### A table of density, volume per atom and minimum direct gap for crystals that contain chlorine

Using SIESTA 5.4.2 with vdW-DF-C09, the density, volume per atom and minimum direct gap were calculated for 16 crystals that contain chlorine. The table below shows what came out. The mean atomic mass is given for reference. It follows from the formula and is not something the calculations produce.

\begin{tabular}{lrrrrr}
\hline
crystal & structure & density (g/cm³) & volume per atom (Å³) & minimum direct gap (eV) & mean atomic mass (u) \\
\hline
LiCl & rock salt & 2.1 & 16.610 & 6.5 & 21 \\
SrClF & P4/nmm & 4.1 & 18.989 & 6.2 & 47 \\
Cs2ClF & P4/mbm & 4.5 & 29.387 & 5.2 & 80 \\
CsCl & rock salt & 3.5 & 39.960 & 5.1 & 84 \\
NaClO3 & P2\_1/m & 2.6 & 13.432 & 4.7 & 21 \\
PbCl2 & Pnma & 6.1 & 25.311 & 3.9 & 93 \\
AgCl & rock salt & 5.8 & 20.478 & 3.2 & 72 \\
SrPbCl4 & P4/nmm & 4.7 & 25.708 & 3.0 & 73 \\
Cs2AgBiCl6 & Fm-3m & 4.3 & 30.833 & 2.7 & 80 \\
HgCl2 & R-3m & 6.1 & 24.633 & 2.4 & 90 \\
TlCl & rock salt & 6.2 & 31.890 & 2.2 & 120 \\
CsPbCl3 & cubic perovskite & 4.2 & 35.389 & 1.9 & 89 \\
AuCl & P4\_2/ncm & 8.2 & 23.489 & 1.7 & 116 \\
AgBiCl4 & C2/m & 4.8 & 26.334 & 1.4 & 76 \\
Ag4I2BrCl & I4mm & 6.2 & 26.663 & 1.0 & 100 \\
Cu2BrCl & P3m1 & 4.8 & 20.855 & 0.9 & 61 \\
\hline
\end{tabular}

There is a tendency in the table: where the minimum direct gap is larger, the density is usually lower. It is a tendency, not a strict law, so some crystals may not follow it. PbCl2 does not follow this pattern. Its minimum direct gap of 3.9 eV is larger than the 1.9 eV of CsPbCl3, yet its density, 6.1 g/cm³, is higher than that of CsPbCl3 (4.2 g/cm³). Likewise, TlCl and Cu2BrCl do not fit the tendency. The minimum direct gap of TlCl (2.2 eV) is larger than that of Cu2BrCl (0.9 eV), while the density of TlCl (6.2 g/cm³) is higher than the density of Cu2BrCl (4.8 g/cm³). The minimum direct gap spans a range from 0.9 eV for Cu2BrCl up to 6.5 eV for LiCl. These are the smallest and largest values in the table.